Calculations with PBEsol in VASP gave the basal-plane lattice thermal conductivity at 300 K, volume per atom and band gap shown here for 8 crystals of space group I-4m2.

```
crystal,basal-plane lattice thermal conductivity at 300 K (W/(m K)),volume per atom (Å³),band gap (eV)
ScAl2N3,112,11.67,2.34
Be8Se5S3,62,15.86,2.31
Sc2InN3,52,14.63,1.86
ZnCd2S3,11,22.82,1.22
Ga2BAs3,33,19.40,0.49
Si2Ge,70,20.99,0.42
Cd3TeSe2,5,30.15,0.39
In3SbP2,14,28.28,0.00
```

A higher basal-plane lattice thermal conductivity at 300 K mostly goes with a smaller volume per atom in this set. Against the trend, Si2Ge, although its basal-plane lattice thermal conductivity at 300 K (70 W/(m K)) is higher than that of Sc2InN3 (52 W/(m K)), has a volume per atom of 20.99 Å³, which is larger than the 14.63 Å³ of Sc2InN3. The basal-plane lattice thermal conductivity at 300 K is highest for ScAl2N3 (112 W/(m K)) and lowest for Cd3TeSe2 (5 W/(m K)).